Calculations with MACE-MPA-0 in MACE gave the formation energy, minimum optical phonon frequency and volume per atom for 9 crystals that contain lutetium, which are tabulated below. The mean atomic mass in the table was obtained directly from the formula and not from the calculations.

```
crystal    structure  formation energy (eV/atom)  mean atomic mass (u)  min. optical phonon at Γ (cm⁻¹)  volume per atom (Å³)
LaLuO3        P2_1/m                      -3.654                  72.4                             72.8                14.621
LaLuAl2O6      I-42m                      -3.432                  46.4                           -155.4                10.591
La2LuScO6     P4/mmm                      -3.430                  59.4                           -186.9                14.296
LuYAl2O6       I-42m                      -3.417                  41.4                           -196.0                10.113
La2LuAlO6     P4/mmm                      -3.368                  57.6                           -204.5                13.053
Lu2TiAlO6       I4/m                      -3.318                  52.1                           -209.4                10.573
KLuZr2O6        Pmm2                      -3.256                  49.3                            -83.6                15.074
LuNbO4      I4_1/amd                      -3.200                  55.3                             42.0                14.385
Lu2CoPtC2       Pmmm                      -0.470                 104.7                            -31.9                15.230
```

The data showed a general tendency for the minimum optical phonon frequency to be higher where the volume per atom was larger. Against this tendency, the volume per atom of KLuZr2O6 (15.074 Å³) exceeded that of LuNbO4 (14.385 Å³), while the minimum optical phonon frequency of KLuZr2O6, at -83.6 cm⁻¹, was lower than that of LuNbO4, at 42.0 cm⁻¹.

The 4 crystals that contain aluminium had a mean minimum optical phonon frequency of -191.3 cm⁻¹, compared with -37.5 cm⁻¹ for the others. The crystals La2LuScO6 and LuNbO4 had nearly the same volume per atom (14.296 Å³ and 14.385 Å³) but clearly different values of minimum optical phonon frequency (-186.9 cm⁻¹ and 42.0 cm⁻¹). Among these crystals, the minimum optical phonon frequency was highest for LaLuO3, with 72.8 cm⁻¹, and lowest for Lu2TiAlO6, with -209.4 cm⁻¹. Phonon frequencies were tabulated with imaginary values shown as negative. A negative value was read as evidence that the structure was unstable in this form.